Using rev-vdW-DF2 in VASP, we calculated the minimum direct gap, density and mean nearest-neighbour distance of 10 crystals of three elements, which the table below summarizes. The column of mean atomic mass is determined by the formula, not by the calculations.

```
crystal   structure  mean atomic mass (u)  minimum direct gap (eV)  density (g/cm³)  mean nearest-neighbour distance (Å)
TiPbBr6        P312                  91.8                     1.42            4.653                               2.5896
SnPbO2         Imma                  89.5                     1.79            7.714                               2.2571
MgIn2Se4       R-3m                  81.4                     0.28            4.898                               2.5973
W2MoS6           Cm                  72.9                     1.12            6.761                               2.4134
Ga4Se3S          Cm                  68.5                     0.85            4.718                               2.4312
GeSb2S4         R3m                  63.5                     0.20            4.532                               2.6609
ReNCl4           I4                  57.0                     1.04            4.225                               2.1031
WSnO5        Pmc2_1                  54.6                     1.49            5.838                               1.8683
MgSnO2         Imma                  43.8                     2.00            4.289                               2.0584
Mg3GeO4        C2/m                  26.2                     1.72            3.570                               1.9517
```

The mean nearest-neighbour distance is largest for GeSb2S4 (2.6609 Å) and smallest for WSnO5 (1.8683 Å). Crystals with a larger minimum direct gap tend to have a smaller mean nearest-neighbour distance. TiPbBr6 departs from this trend. Its minimum direct gap is larger than that of ReNCl4 (1.42 eV against 1.04 eV), yet its mean nearest-neighbour distance is larger (2.5896 Å against 2.1031 Å).